This table lists 15 crystals of space group P3m1. For each one it gives the density of states near the Fermi level and formation energy. All values were calculated with rVV10 in Quantum ESPRESSO.

| crystal | DOS within 0.2 eV of the Fermi level (states/eV per atom) | formation energy (eV/atom) |
|---|---|---|
| Hf3Te2Se4 | 0.157 | −1.10 |
| SiC | 0.167 | 0.53 |
| Si3Ge2PbC2 | 0.173 | 0.23 |
| Si3Ge2SnC2 | 0.192 | 0.21 |
| SnC | 0.236 | 1.19 |
| TiWC | 0.313 | −0.44 |
| Pt3Te2Se4 | 0.335 | −0.32 |
| GaGe2SbTe5 | 0.357 | −0.11 |
| Al2InP3 | 0.365 | 0.12 |
| W3Te2Se4 | 0.369 | −0.04 |
| Sn3Te2Se4 | 0.396 | −0.20 |
| ScGaGe2Te5 | 0.420 | −0.40 |
| TiC | 0.511 | 0.24 |
| WMoN2 | 0.706 | −0.17 |
| Re2Te3S | 1.105 | 0.20 |

Which crystal has the highest density of states near the Fermi level? That's Re2Te3S, at 1.105 states/eV per atom. The lowest belongs to Hf3Te2Se4, at 0.157 states/eV per atom. The density of states near the Fermi level doesn't tell you much about the formation energy here. They aren't related in any clear way. Now group them. Crystals that contain silicon: 3 of them, mean density of states near the Fermi level 0.177 states/eV per atom. All the others: mean density of states near the Fermi level 0.439 states/eV per atom.